### Calculated formation energy, transverse speed of sound, elastic constant C13 and bulk modulus of crystals of two elements

For 12 crystals of two elements, the formation energy, transverse speed of sound, elastic constant C13 and bulk modulus have been calculated with SevenNet-l3i5, using SevenNet 0.13.0. The results are collected in the table below.

```
crystal  structure  formation energy (eV/atom)  transverse speed of sound (km/s)  C13 (GPa)  bulk modulus (GPa)
WN        wurtzite                      -0.130                              2.31        210               292.7
Nb3N2         R-3m                      -0.812                              2.88        167               194.0
Fe4Ni3        I4mm                      -0.031                              2.97        122               156.2
Ag2Au7       P-31m                      -0.027                              0.93        109               124.0
V2Mn     CdI2 type                      -0.138                              2.99         95               175.2
Co3Cu5       P-6m2                       0.326                              2.12         88               164.2
Al5Ni       I4/mcm                      -0.279                              2.97         70                98.0
Hf5Se4        I4/m                      -1.014                              1.86         62                81.1
Ti5Se4        I4/m                      -1.092                              2.48         55                81.5
SiSn      wurtzite                       0.172                              2.48         30                50.0
Si3Sn7         R3m                       0.113                              1.83         28                41.9
CdTe      wurtzite                      -0.470                              1.43         26                36.7
```

- Of the crystals in the table, WN has the highest bulk modulus, at 292.7 GPa, and CdTe the lowest, at 36.7 GPa.
- The table shows a tendency for elastic constant C13 and bulk modulus to increase together, though not without exceptions.
- Fe4Ni3 and V2Mn form an exception: the higher elastic constant C13 belongs to Fe4Ni3 (122 GPa, compared with 95 GPa), whereas its bulk modulus (156.2 GPa) is lower than that of V2Mn (175.2 GPa).